# Distance to the site's neighbours and change in volume per atom computed for point defects in crystals that contain oxygen

For 16 point defects in crystals that contain oxygen, the distance to the site's neighbours and change in volume per atom were calculated at the SevenNet-l3i5 level using SevenNet. The results are collected in the following table.

\begin{tabular}{lrrrr}
\hline
crystal & crystal structure & defect & mean distance to neighbours (Å) & change in volume (\%) \\
\hline
CdSnO3 & Pnma & Ge-doped, cell of 40 atoms & 1.98 & -1.835 \\
MgCoGeO4 & Imma & Al-doped, cell of 28 atoms & 1.95 & -1.702 \\
Ga2CO & R3m & N-doped, cell of 28 atoms & 2.00 & -1.641 \\
TiGeO4 & Pnc2 & Al-doped, cell of 24 atoms & 1.94 & -1.132 \\
ZnO & P4\_2/mnm & N-doped, cell of 32 atoms & 1.96 & -0.084 \\
Ba2TaFeO6 & P4/mmm & 4.17\% N & 1.92 & -0.075 \\
Ga2O3 & C2/m & Cu-doped, cell of 30 atoms & 1.89 & 0.082 \\
LuScTa2O8 & P2 & W-doped, cell of 24 atoms & 2.03 & 0.117 \\
Ca2Nb2O7 & Fd-3m & Sn-doped, cell of 44 atoms & 2.07 & 0.128 \\
MgZn2O3 & P3m1 & Fe-doped, cell of 36 atoms & 2.04 & 0.293 \\
HfTiPb2O6 & P4mm & In-doped, cell of 30 atoms & 2.69 & 0.498 \\
Mg4ZnO5 & R-3m & Ga-doped, cell of 40 atoms & 2.16 & 1.091 \\
SrTiO3 & I4/mcm & 12.5\% Bi & 2.83 & 1.962 \\
ZnCuO2 & P3m1 & 11.1\% Bi & 2.24 & 2.741 \\
LiGaO2 & R-3m & F-doped, cell of 28 atoms & 2.21 & 3.164 \\
Ga3InO6 & Cm & P-doped, cell of 30 atoms & 2.28 & 4.991 \\
\hline
\end{tabular}

At one end of the change in volume per atom range stands P-doped Ga3InO6 with 4.991 %. At the other end stands Ge-doped CdSnO3 with -1.835 %. As a rule, though not without exception, a crystal with a larger distance to the site's neighbours also has a larger change in volume per atom. An exception: Ge-doped CdSnO3 has a larger distance to the site's neighbours than Cu-doped Ga2O3 (1.98 Å and 1.89 Å), but the change in volume per atom of Ge-doped CdSnO3, -1.835 %, is smaller than that of Cu-doped Ga2O3, 0.082 %. Likewise, N-doped Ga2CO has a larger distance to the site's neighbours than Ba2TaFeO6 with 4.17% N, 2.00 Å against 1.92 Å, while the change in volume per atom of N-doped Ga2CO is smaller than that of Ba2TaFeO6 with 4.17% N, -1.641 % against -0.075 %.